Mean nearest-neighbour distance, minimum direct gap, surface energy and electron affinity computed for a set of films that contain selenium

Listed below are 9 films that contain selenium with their mean nearest-neighbour distance, minimum direct gap, surface energy and electron affinity, all calculated with r2SCAN+D3(BJ) using the unnamed code.

```
crystal            crystal structure    film  mean nearest-neighbour distance (Å)  minimum direct gap (eV)  surface energy (J/m²)  electron affinity (eV)
Sr5TeSe4(001)                   I4/m   9.4 Å                                3.103                      2.6                   0.49                   2.052
Zn2SeS(11-20)                   P3m1   5.8 Å                                2.304                      3.0                   0.59                   3.251
SrAgBiSe3(010)                P2_1/m   4.2 Å                                2.693                      1.9                   0.55                   3.417
Zn2BeTeSe2(11-20)               P3m1   6.0 Å                                2.317                      2.5                   0.59                   3.657
NaAuSe(11-20)               P6_3/mmc   6.6 Å                                2.609                      1.5                   0.46                   3.814
ZnCd2Se2S(100)                 I-4m2   6.3 Å                                2.466                      2.0                   0.57                   3.846
ZnCdSeS(11-20)                   R3m  12.0 Å                                2.396                      1.9                   0.42                   3.990
Ag2HgGeSe4(100)                I-42m  11.8 Å                                2.442                      1.2                   0.54                   5.084
Ag2SeO4(001)                    Fddd   6.3 Å                                1.860                      1.6                   0.48                   5.300
```

The minimum direct gap tends to fall as the electron affinity rises across the table. ZnCdSeS(11-20) has a larger electron affinity than NaAuSe(11-20), 3.990 eV against 3.814 eV. Its minimum direct gap is nevertheless larger, 1.9 eV against 1.5 eV.